Values for Fermi velocity and density of states near the Fermi level of 10 crystals of two elements come from PBEsol calculations run in GPAW. Before these calculations, each structure was relaxed with PBE. Do not count the mean atomic mass among the results. You can work it out from the formula.

```
crystal,structure,mean Fermi velocity (×10⁵ m/s),mean atomic mass (u),DOS within 0.2 eV of the Fermi level (states/eV per atom)
Pd2Pt,CdI2 type,2.94,136.0,2.040
CoCu2,fluorite,1.56,62.0,1.732
CuRh,R-3m,3.26,83.2,1.400
NiTe2,CdI2 type,5.62,104.6,0.562
BaSn,Cmcm,3.46,128.0,0.417
HfP,rock salt,8.89,104.7,0.411
PtGe,wurtzite,8.80,133.9,0.356
AgAs2,I4/mmm,10.14,85.9,0.321
TaSi2,I4/mmm,7.38,79.0,0.284
ZrH2,I4/mmm,4.34,31.1,0.214
```

A rough rule holds in this set. A higher Fermi velocity tends to come with a lower density of states near the Fermi level. Treat it as a tendency only. Here is a case that breaks the rule. HfP has a Fermi velocity of 8.89 ×10⁵ m/s, ZrH2 one of 4.34 ×10⁵ m/s. So the Fermi velocity is higher for HfP. Its density of states near the Fermi level is 0.411 states/eV per atom, though, and that is higher than 0.214 states/eV per atom for ZrH2. Start with the extremes. AgAs2 has the highest Fermi velocity in the table, at 10.14 ×10⁵ m/s. CoCu2 has the lowest, at 1.56 ×10⁵ m/s.